SevenNet calculations with SevenNet-l3i5 give the minimum optical phonon frequency, maximum zone-centre phonon frequency without LO shift and density listed here for 10 crystals that contain selenium.

| crystal | min. optical phonon at Γ (cm⁻¹) | max. phonon at Γ, no LO shift (cm⁻¹) | density (g/cm³) |
|---|---|---|---|
| BeCd5Se3S3 (P3m1) | 21 | 516.4 | 4.80 |
| HfTi2Pb3Se9 (Cmmm) | -86 | 279.6 | 6.60 |
| Mg2HgTe2Se (P3m1) | 26 | 266.8 | 4.92 |
| NaAuSe (Cmme) | -82 | 258.3 | 4.94 |
| TaNbSe5 (P2/m) | -33 | 257.9 | 5.43 |
| Cd5Te2Se2S (R3m) | 21 | 252.5 | 5.29 |
| Hg4TeSeS2 (Cm) | 14 | 225.2 | 7.36 |
| ZrHf3Se8 (P-42m) | -30 | 221.6 | 7.26 |
| Zn3Te2Se (P-3m1) | -66 | 134.0 | 6.54 |
| PdSe (NiAs type) | -26 | 124.6 | 8.12 |

The highest density belongs to PdSe (8.12 g/cm³), the lowest to BeCd5Se3S3 (4.80 g/cm³). Where the maximum zone-centre phonon frequency without LO shift is higher, the density is usually lower. An exception: HfTi2Pb3Se9 has a higher maximum zone-centre phonon frequency without LO shift than Cd5Te2Se2S (279.6 cm⁻¹ against 252.5 cm⁻¹), while its density is higher (6.60 g/cm³ against 5.29 g/cm³). The tendency also fails for Hg4TeSeS2 and Zn3Te2Se. With 225.2 cm⁻¹ against 134.0 cm⁻¹, Hg4TeSeS2 has the higher maximum zone-centre phonon frequency without LO shift, while its density is higher: 7.36 g/cm³ against 6.54 g/cm³.

A negative frequency in the table marks an imaginary mode. Such a mode means the structure is unstable as given.